Summary of density of states near the Fermi level and density for crystals that contain nickel

For 13 crystals that contain nickel, the density of states near the Fermi level and density were calculated with LDA, using CP2K, and are summarised in the table. Mean atomic masses were determined from the formulae and are not outputs of the calculations.

| crystal | DOS within 0.2 eV of the Fermi level (states/eV per atom) | density (g/cm³) | mean atomic mass (u) |
|---|---|---|---|
| TiNi2Sn (Heusler) | 0.6 | 8.9 | 71 |
| TiNiSi2 (Pmmn) | 0.3 | 5.3 | 41 |
| NiSb (P6_3/mmc) | 0.7 | 7.5 | 90 |
| LaNi2Si2 (I4/mmm) | 0.8 | 6.7 | 62 |
| Al2GaNi2 (P3m1) | 0.3 | 6.2 | 48 |
| NiSnH3 (Cmcm) | 0.1 | 5.6 | 36 |
| Sc6NiTe2 (P-62m) | 1.3 | 5.3 | 65 |
| Ni6Sn2B (P-62m) | 0.5 | 9.4 | 67 |
| MnNi (CsCl type) | 0.7 | 8.3 | 57 |
| NiCu2Ag3Sn2 (Pmm2) | 0.3 | 10.0 | 93 |
| NaNiO2 (C2/m) | 0.4 | 5.1 | 28 |
| MnNi2Si (Heusler) | 0.7 | 7.7 | 50 |
| Zn3GaNi3Sb (Amm2) | 0.4 | 8.9 | 70 |

Values of the density range from 5.1 g/cm³ for NaNiO2 to 10.0 g/cm³ for NiCu2Ag3Sn2. A general tendency is seen: as the mean atomic mass becomes higher, the density mostly becomes higher too.

An exception is seen for NiSb and Ni6Sn2B: NiSb has the higher mean atomic mass of the two (90 u against 67 u), yet its density is lower (7.5 g/cm³ against 9.4 g/cm³). Since density equals mean atomic mass over volume per atom, the larger volume per atom of NiSb (20.07 Å³, compared with 11.79 Å³ for Ni6Sn2B) makes it the less dense crystal, even though its atoms are heavier. Among the 4 crystals that contain tin, the density averages 8.5 g/cm³, against 6.8 g/cm³ among the others.